# Calculated minimum direct gap and formation energy of crystals of space group R3m

Listed here are 13 crystals of space group R3m with their minimum direct gap and formation energy. The values were calculated with PBEsol, using Quantum ESPRESSO. The mean atomic mass requires no calculation beyond the formula itself.

<table>
<tr><th>crystal</th><th>mean atomic mass (u)</th><th>minimum direct gap (eV)</th><th>formation energy (eV/atom)</th></tr>
<tr><td>AlInTeC</td><td>70.35</td><td>0.5</td><td>0.262</td></tr>
<tr><td>B7Sb4P3</td><td>46.83</td><td>0.8</td><td>0.169</td></tr>
<tr><td>SiGe9</td><td>68.18</td><td>0.1</td><td>0.005</td></tr>
<tr><td>Hg3PbS4</td><td>117.15</td><td>0.2</td><td>-0.198</td></tr>
<tr><td>Al3Ga2As5</td><td>59.50</td><td>0.9</td><td>-0.384</td></tr>
<tr><td>Cd3PbSe4</td><td>107.54</td><td>1.0</td><td>-0.470</td></tr>
<tr><td>Li3AgPCl</td><td>32.52</td><td>2.1</td><td>-0.702</td></tr>
<tr><td>MgZn3Se4</td><td>67.04</td><td>1.4</td><td>-0.789</td></tr>
<tr><td>AlAgPt3O8</td><td>65.24</td><td>1.1</td><td>-0.833</td></tr>
<tr><td>Al2GaB2N5</td><td>21.53</td><td>3.5</td><td>-0.909</td></tr>
<tr><td>MgZn3S4</td><td>43.59</td><td>2.2</td><td>-0.962</td></tr>
<tr><td>Mg4Zn4Se3S5</td><td>47.25</td><td>1.7</td><td>-1.020</td></tr>
<tr><td>Ga2O3</td><td>37.49</td><td>2.0</td><td>-1.868</td></tr>
</table>

The minimum direct gap is largest for Al2GaB2N5 and smallest for SiGe9, the two values being 3.5 eV and 0.1 eV. On the whole, the minimum direct gap is smaller where the formation energy is higher. One exception is Al2GaB2N5: its formation energy of -0.909 eV/atom is higher than the -1.868 eV/atom of Ga2O3, but its minimum direct gap, 3.5 eV, is larger than that of Ga2O3, 2.0 eV. A further exception is found in AlInTeC and SiGe9. Although the formation energy of AlInTeC is higher, at 0.262 eV/atom compared with 0.005 eV/atom, its minimum direct gap (0.5 eV) is larger than that of SiGe9 (0.1 eV). Splitting the table gives a mean minimum direct gap of 2.1 eV for the 3 crystals that contain gallium and of 1.1 eV for all others.